Maximum atomic spin moment and gap between filled and empty levels across selenium-doped crystals

The values below are calculated with r2SCAN in VASP 6.6.1 and cover the maximum atomic spin moment and gap between filled and empty levels of 8 selenium-doped crystals.

```
crystal,crystal structure,defect,max. spin moment of an atom (μB),gap between filled and empty levels (eV)
ScAlN2,P3m1,"Se-doped, cell of 36 atoms",0.13,0.000
GaP,zinc blende,"Se-doped, cell of 32 atoms",0.25,0.407
NaCa2TlI6,Amm2,"Se-doped, cell of 30 atoms",0.34,0.271
ZnAl2O4,spinel,"Se-doped, cell of 56 atoms",0.43,0.000
Li3BrCl2,Immm,"Se-doped, cell of 30 atoms",0.47,1.180
CsAuBr3,I4/mmm,"Se-doped, cell of 30 atoms",0.48,0.000
LaBr3,P6_3/m,"Se-doped, cell of 24 atoms",0.49,0.938
KCl,rock salt,"Se-doped, cell of 32 atoms",0.50,0.000
```

The 3 crystals that contain bromine have a mean gap between filled and empty levels of 0.706 eV, and the others one of 0.136 eV. No consistent trend links the gap between filled and empty levels to the maximum atomic spin moment among the crystals listed.